A look at density, bulk modulus and elastic constant C44 in crystals of space group R3m that contain phosphorus

Calculations with PET-OMAD-S in UPET give the density, bulk modulus and elastic constant C44 of 7 crystals of space group R3m that contain phosphorus, collected in the table below.

\begin{tabular}{lrrr}
\hline
crystal & density (g/cm³) & bulk modulus (GPa) & C44 (GPa) \\
\hline
Ga5AsP4 & 4.413 & 75.43 & 38.59 \\
Al2In2Sb3P & 4.823 & 50.16 & 19.55 \\
Al5In2P7 & 3.165 & 76.87 & 31.81 \\
AlInP2 & 3.706 & 73.25 & 29.31 \\
ZnInPS & 4.469 & 66.38 & 25.84 \\
Al4As2PN & 3.326 & 86.26 & 34.25 \\
AlB3As2P2 & 3.851 & 117.56 & 67.64 \\
\hline
\end{tabular}

Al2In2Sb3P tops the list for density with 4.823 g/cm³, while Al5In2P7 comes last with 3.165 g/cm³. As a rule, the density falls as the bulk modulus rises in this table. Not every pair fits. With a bulk modulus of 117.56 GPa, AlB3As2P2 is ahead of Al5In2P7 at 76.87 GPa, but its density of 3.851 g/cm³ is higher than the 3.165 g/cm³ of Al5In2P7. Not every crystal listed here is guaranteed to be makeable. Calculations of this kind cannot settle that, and some exist only on paper.